# Point defects in crystals that contain tungsten: maximum shift of a host atom, defect formation energy and maximum gap near the Fermi level

We compute the maximum shift of a host atom, defect formation energy and maximum gap near the Fermi level of 8 point defects in crystals that contain tungsten with rVV10, using the unnamed code, and collect the results in the table.

```
crystal     crystal structure                                             defect  max. shift of a host atom (Å)  defect formation energy (eV)  max. gap near the Fermi level (eV)
WMo3Te4Se4               P3m1   W-on-Mo antisite (site 3 of 3), cell of 36 atoms                          0.004                          0.50                               0.391
W3MoS8                  P-6m2   Mo-on-W antisite (site 2 of 2), cell of 48 atoms                          0.007                         -0.23                               0.826
W3MoSe8                  Imm2         Se vacancy (site 4 of 4), cell of 23 atoms                          0.075                          2.86                               0.336
WMo3Te6Se2               P3m1  Se-on-Te antisite (site 5 of 6), cell of 36 atoms                          0.079                         -0.70                               0.319
W3MoTeSe7                  Cm         Se vacancy (site 3 of 7), cell of 23 atoms                          0.102                          3.05                               0.504
WMoTe2Se2               P-6m2                 Se-on-W antisite, cell of 24 atoms                          0.187                          3.62                               0.209
WTeSe                      Cm                  Cu interstitial, cell of 25 atoms                          0.275                          1.75                               0.231
WMoSe4                  P-6m2                  Se interstitial, cell of 25 atoms                          0.330                          3.86                               0.233
```

Crystals with a higher defect formation energy mostly have a larger maximum shift of a host atom as well. The W-on-Mo antisite in WMo3Te4Se4 and the Se-on-Te antisite in WMo3Te6Se2 run against this tendency: the W-on-Mo antisite in WMo3Te4Se4 has the higher defect formation energy of the two (0.50 eV against -0.70 eV), yet its maximum shift of a host atom, 0.004 Å, is smaller than that of the Se-on-Te antisite in WMo3Te6Se2, 0.079 Å. The table places the Se interstitial in WMoSe4 at the top in defect formation energy, with 3.86 eV, and the Se-on-Te antisite in WMo3Te6Se2 at the bottom, with -0.70 eV.

The study treats neutral defects only and takes the pure elements as the source and sink of exchanged atoms.